### Effective electron masses of crystals of two elements

We calculated effective electron masses for 16 crystals of two elements with LAK, using VASP, and put the results in the table below. The geometries come from an earlier relaxation with PBEsol. The mean atomic mass follows directly from the chemical formula, so no calculation was needed for it.

| crystal | structure | mean atomic mass (u) | electron mass (mₑ) |
|---|---|---|---|
| AlN | wurtzite | 20.5 | 0.32 |
| SiGe3 | P-4m2 | 61.5 | 0.13 |
| SnC | P6_3mc | 65.4 | 0.12 |
| Si3N4 | P6_3/m | 20.0 | 0.50 |
| ZnP4 | P4_12_12 | 37.9 | 0.60 |
| BaCl2 | P-62m | 69.4 | 0.58 |
| Li2Se | antifluorite | 31.0 | 0.38 |
| HfO2 | Pca2_1 | 70.2 | 2.07 |
| Li2O | antifluorite | 10.0 | 0.52 |
| Sn3N4 | P6_3/m | 58.9 | 0.14 |
| Si5Sn | I-4m2 | 43.2 | 0.30 |
| SiC | P6_3mc | 20.0 | 0.43 |
| Si3Ge2 | C2/m | 45.9 | 0.27 |
| WSe3 | P4/ncc | 105.2 | 0.40 |
| Ge3N4 | P6_3/m | 39.1 | 0.26 |
| Si9Ge | Cm | 32.5 | 0.28 |

Of all the crystals listed, HfO2 comes out with the largest effective electron mass, 2.07 mₑ, while SnC has the smallest, 0.12 mₑ. Sorting by mean atomic mass doesn't put effective electron mass in any recognisable order here. The mean atomic mass of BaCl2 is 69.4 u, that of HfO2 is 70.2 u, so hardly any difference. Their effective electron mass, though, is 0.58 mₑ versus 2.07 mₑ.